### Calculated density of states near the Fermi level and work function of films with (110) faces

The following table gives density of states near the Fermi level and work function for each of 19 films with (110) faces, as calculated at the PBEsol level in GPAW. These calculations start from structures that had previously been relaxed with PBE.

| crystal | crystal structure | film | DOS within 0.2 eV of the Fermi level (states/eV per atom) | work function (eV) |
|---|---|---|---|---|
| TiH2(110) | fluorite | 14.1 Å | 0.55 | 3.232 |
| Na3Y3InTl2Ag3(110) | – | 8 Å, Tl at the surface | 0.82 | 3.423 |
| ZrTaC2(110) | P4/mmm | 9.2 Å | 0.23 | 3.560 |
| LiMg2Ag(110) | Heusler | 4.7 Å | 0.57 | 3.618 |
| ScAg(110) | – | 12 Å, Sc at the surface | 0.99 | 3.694 |
| MoN(110) | I4/mmm | 6.0 Å | 0.28 | 3.845 |
| CoCu2(110) | fluorite | 9.8 Å | 1.62 | 3.991 |
| Zr3Te2S(110) | – | 8 Å, Te at the surface | 0.87 | 4.002 |
| TaVC2(110) | P4/mmm | 10.9 Å | 0.54 | 4.030 |
| Li2PtSb(110) | F-43m | 9.0 Å | 0.31 | 4.062 |
| LiAl(110) | Fd-3m | 20.2 Å | 0.18 | 4.080 |
| TiVSi4(110) | F222 | 8.1 Å | 0.67 | 4.178 |
| FeCo(110) | CsCl type | 12.1 Å | 0.71 | 4.254 |
| Ag(110) | fcc | 4.4 Å | 0.32 | 4.376 |
| CuW(110) | P4/mmm | 11.2 Å | 0.83 | 4.484 |
| In2Sb(110) | – | 15 Å, Sb at the surface | 0.57 | 4.526 |
| Nb(110) | bcc | 11.7 Å | 1.44 | 4.626 |
| Mo(110) | bcc | 13.4 Å | 0.83 | 4.643 |
| AlPd(110) | CsCl type | 6.5 Å | 0.44 | 4.805 |

No clear connection between the density of states near the Fermi level and the work function can be seen in these data. A similar density of states near the Fermi level does not imply a similar work function here. For TiH2(110) the density of states near the Fermi level is 0.55 states/eV per atom and the work function 3.232 eV, for TaVC2(110) the density of states near the Fermi level is 0.54 states/eV per atom and the work function 4.030 eV.